# Electron affinity, minimum direct gap and ionisation energy computed for sheets that contain selenium

Below are electron affinity, minimum direct gap and ionisation energy of 6 sheets that contain selenium. All values were calculated with HSE06 using the unnamed plane-wave code. All geometries come from a prior relaxation with PBEsol.

| crystal | electron affinity (eV) | minimum direct gap (eV) | ionisation energy (eV) |
|---|---|---|---|
| P2Te2Se | 3.724 | 1.1 | 4.690 |
| Bi2Te2Se | 4.400 | 1.7 | 5.771 |
| HfSe2 | 4.809 | 2.2 | 5.966 |
| Y2Te2Se | 4.859 | 2.2 | 6.269 |
| ZrSe2 | 5.016 | 1.8 | 6.042 |
| SnSe2 | 5.045 | 1.8 | 6.482 |

Where the ionisation energy is higher, the electron affinity is usually larger too. Counterexample: Y2Te2Se, ionisation energy 6.269 eV, electron affinity 4.859 eV, against ZrSe2, ionisation energy 6.042 eV, electron affinity 5.016 eV. The ionisation energy is higher for Y2Te2Se, the electron affinity smaller. SnSe2 has the highest ionisation energy in the table, 6.482 eV, and P2Te2Se the lowest, 4.690 eV.